Calculated values of surface energy and mean nearest-neighbour distance for 9 films with (11-20) faces follow. Method: PET-OMAD-S. Program: UPET 0.3.1.

| crystal | crystal structure | film | surface energy (J/m²) | mean nearest-neighbour distance (Å) |
|---|---|---|---|---|
| CdPbSeS(11-20) | R3m | 8.3 Å | 0.36 | 2.5988 |
| Ba2N(11-20) | R-3m | 8.1 Å | 0.12 | 2.5122 |
| Cu2Ag(11-20) | P-3m1 | 6.7 Å | 1.46 | 2.4786 |
| CdS(11-20) | wurtzite | 8.3 Å | 0.38 | 2.4671 |
| Mg2Zn2SeS3(11-20) | P3m1 | 5.9 Å | 0.52 | 2.3308 |
| GaP(11-20) | wurtzite | 7.7 Å | 0.79 | 2.3198 |
| Al2TeC(11-20) | R3m | 7.3 Å | 0.55 | 2.0895 |
| MoC(11-20) | WC type | 4.4 Å | 3.64 | 2.0585 |
| MgO(11-20) | P6_3/mmc | 7.0 Å | 1.27 | 1.9912 |

MoC(11-20) has the highest surface energy in the table (3.64 J/m²), Ba2N(11-20) the lowest surface energy (0.12 J/m²). Where the surface energy is higher, the mean nearest-neighbour distance is mostly smaller. The tendency fails for Cu2Ag(11-20) compared with Al2TeC(11-20): surface energy 1.46 J/m² against 0.55 J/m², yet mean nearest-neighbour distance 2.4786 Å against 2.0895 Å, so its mean nearest-neighbour distance is larger despite its higher surface energy.